Films that contain hafnium compared by mean nearest-neighbour distance, surface energy and minimum direct gap

The 7 films that contain hafnium in this table are compared by mean nearest-neighbour distance, surface energy and minimum direct gap. The calculations used PBE and were run in CP2K 2026.2.

```
crystal        crystal structure    film  mean nearest-neighbour distance (Å)  surface energy (J/m²)  minimum direct gap (eV)
BaHfS3(11-20)               P3m1   4.4 Å                                 2.50                   0.08                    2.850
HfC(110)             zinc blende  10.7 Å                                 2.13                   1.98                    0.380
HfSnO4(001)                 P2/c   5.3 Å                                 2.05                   1.20                    1.722
HfO2(010)                 P2_1/c  10.3 Å                                 2.02                   2.47                    1.945
ZrHfO4(001)               P2_1/c   8.0 Å                                 2.02                   1.36                    3.348
HfTiO4(100)                   C2   4.9 Å                                 1.86                   0.76                    3.800
HfGeO4(001)               I4_1/a   7.8 Å                                 1.85                   0.97                    3.663
```

Of the crystals listed, BaHfS3(11-20) has the largest mean nearest-neighbour distance, 2.50 Å, and HfGeO4(001) has the smallest, 1.85 Å. Sorted by minimum direct gap, the crystals fall roughly into the reverse order by mean nearest-neighbour distance. A larger minimum direct gap usually comes with a smaller mean nearest-neighbour distance. Compare BaHfS3(11-20) (minimum direct gap 2.850 eV, mean nearest-neighbour distance 2.50 Å) with HfSnO4(001) (minimum direct gap 1.722 eV, mean nearest-neighbour distance 2.05 Å). The minimum direct gap is larger for BaHfS3(11-20), but the mean nearest-neighbour distance is larger, contrary to the tendency.